**Computed effective electron mass, bulk modulus and elastic constant C33 across crystals that contain antimony**

The table below lists the effective electron mass, bulk modulus and elastic constant C33 of 9 crystals that contain antimony. All values were calculated with PBE in VASP.

| crystal | electron mass (mₑ) | bulk modulus (GPa) | C33 (GPa) |
|---|---|---|---|
| Al3BiSb2 (I-4m2) | 0.04 | 45.78 | 69.99 |
| K2Mg2BiSb (P4mm) | 0.10 | 21.11 | 31.48 |
| K2Ca2SbAs (P4mm) | 0.23 | 19.97 | 32.61 |
| KSbS2 (R-3m) | 0.25 | 39.96 | 66.00 |
| Nb2MnCoSb2 (R3m) | 0.30 | 160.49 | 253.70 |
| Li3LaSbP (P3m1) | 0.35 | 47.35 | 100.46 |
| Ca6SbPCl6 (P4/mmm) | 0.46 | 35.49 | 81.82 |
| LiSn2SbO6 (R3) | 1.75 | 85.62 | 141.56 |
| Zr2Co2SbAs (R3m) | 2.02 | 142.32 | 238.79 |

At 2.02 mₑ, Zr2Co2SbAs tops the table in effective electron mass, while Al3BiSb2 sits at the bottom with 0.04 mₑ. As a rough rule in this set, the larger the effective electron mass, the higher the elastic constant C33, with some pairs breaking the pattern. The trend does not hold for K2Ca2SbAs compared with Al3BiSb2. Although K2Ca2SbAs has the larger effective electron mass, 0.23 mₑ against 0.04 mₑ, its elastic constant C33 of 32.61 GPa is lower than the 69.99 GPa of Al3BiSb2.